Here we list 6 crystals of the Cu3Au type together with their lattice parameter a and Fermi velocity. The values are results of PW91 calculations that we run in SIESTA. The formula gives the mean atomic mass, so no calculation enters it.

| crystal | a (Å) | mean atomic mass (u) | mean Fermi velocity (×10⁵ m/s) |
|---|---|---|---|
| TiRh3 | 3.8524 | 89.15 | 4.035 |
| TiZn3 | 3.9047 | 61.00 | 3.560 |
| NbRh3 | 3.8988 | 100.41 | 5.042 |
| TiPd3 | 3.9226 | 91.78 | 2.427 |
| HfRh3 | 3.9495 | 121.81 | 4.209 |
| ZrIr3 | 3.9810 | 166.97 | 5.018 |

In most cases, a larger lattice parameter a goes together with a higher mean atomic mass. The tendency does not hold for TiZn3 and TiRh3. With 3.9047 Å against 3.8524 Å, TiZn3 has the larger lattice parameter a, yet its mean atomic mass (61.00 u) is lower than that of TiRh3 (89.15 u).